Below are 13 films that contain aluminium. For each one, GPAW calculations at the PBE level give the density of states near the Fermi level and work function shown.

```
crystal            crystal structure                     film  DOS within 0.2 eV of the Fermi level (states/eV per atom)  work function (eV)
Al2CS(11-20)                    R-3m                    4.8 Å                                                       0.26                 4.0
AlCu5(001)                      P2/m                   19.0 Å                                                       0.30                 4.9
TaAlSiC(11-20)                   R3m                    9.2 Å                                                       0.33                 4.1
Al2Cu(101)                    I4/mcm                    7.6 Å                                                       0.37                 4.4
Al4Cu(001)                         –  12 Å, Al at the surface                                                       0.40                 4.3
CaAl2GaAs(11-20)                P3m1                    6.3 Å                                                       0.41                 4.0
TiAl2(010)                      Cmmm                   12.2 Å                                                       0.48                 4.3
Al2In(0001)                        –   8 Å, Al at the surface                                                       0.48                 4.4
AlGaSn(001)                        –   9 Å, Sn at the surface                                                       0.51                 4.0
Al2NiAg(010)                    C2/m                    8.5 Å                                                       0.55                 4.3
Ti2Al3Co5Cu5(100)                  –   7 Å, Ti at the surface                                                       0.80                 4.0
AlCoCu(100)                     I4mm                    7.2 Å                                                       0.99                 4.3
Al3Co2Ag2(010)                    Cm                    4.3 Å                                                       1.54                 4.2
```

The work function and the density of states near the Fermi level show no clear relation in this table. If you average the density of states near the Fermi level over the 3 crystals that contain cobalt, you get 1.11 states/eV per atom. For the remaining crystals you get 0.41 states/eV per atom. Al3Co2Ag2(010) has the highest density of states near the Fermi level in the table, 1.54 states/eV per atom, and Al2CS(11-20) has the lowest, 0.26 states/eV per atom.